Computed densities of states near the Fermi level for crystals of four elements

The following table gives calculated values of densities of states near the Fermi level for 6 crystals of four elements. The calculations were carried out in VASP 6.6.1 at the rSCAN level. As a preliminary step, the crystal structures had been relaxed with r2SCAN, and these structures were then used unchanged. The mean atomic mass is included for comparison. It follows from the formula and is not an outcome of the calculations.

| crystal | structure | mean atomic mass (u) | DOS within 0.2 eV of the Fermi level (states/eV per atom) |
|---|---|---|---|
| LaAl2GaSb4 | Cm | 94 | 0.1 |
| Cd3BiAs2N | P-6m2 | 101 | 0.2 |
| Ta2NbMoP4 | P3m1 | 84 | 0.3 |
| ZrNbPb2O6 | R3m | 69 | 0.4 |
| Hf2TiIrSi4 | Pm | 89 | 0.4 |
| TiCo3Ru3Mo | P4mm | 78 | 1.1 |

At the upper end of the density of states near the Fermi level values stands TiCo3Ru3Mo with 1.1 states/eV per atom, and at the lower end stands LaAl2GaSb4 with 0.1 states/eV per atom. The mean atomic mass and the density of states near the Fermi level broadly move in opposite directions, so that crystals whose mean atomic mass is higher usually have a lower density of states near the Fermi level. One pair that departs from this trend is Cd3BiAs2N and LaAl2GaSb4. Although the mean atomic mass of Cd3BiAs2N is higher (101 u compared with 94 u), its density of states near the Fermi level of 0.2 states/eV per atom is higher than the 0.1 states/eV per atom found for LaAl2GaSb4.